Calculations with PBE in FLEUR give the band gaps of the 12 crystals that contain chlorine listed in the table below. A word on the structures: they were relaxed with r2SCAN before the calculations reported here. One column stands apart: the mean atomic mass is fixed by the formula and is not a result of the calculations.

```
crystal	band gap (eV)	mean atomic mass (u)
TlHgCl3 (cubic perovskite)	0.00	102
CsSnIBrCl (P4/mmm)	0.28	99
Ba2Cl2O (Cmmm)	3.08	72
Ag2PtCl6 (Fm-3m)	1.38	69
Rb2PbCl6 (Fm-3m)	1.26	66
Cs2TiCl6 (Fm-3m)	2.25	58
Sr2Cl2O (Cmmm)	3.46	52
AlCdS2Cl (P2/m)	1.28	48
KSrCl3 (P4/mbm)	4.78	47
Li2BrCl (R-3m)	5.16	32
CaClF (P4/nmm)	5.67	32
NaLi3Cl4 (Pm-3m)	5.96	23
```

The band gap spans a range from 0.00 eV for TlHgCl3 up to 5.96 eV for NaLi3Cl4. As a broad tendency, the crystals with the higher mean atomic mass are those with the smaller band gap, but the tendency admits exceptions. The tendency does not hold for Ba2Cl2O and AlCdS2Cl. Here the crystal with the higher mean atomic mass, Ba2Cl2O (72 u against 48 u), has the larger band gap: 3.08 eV against 1.28 eV.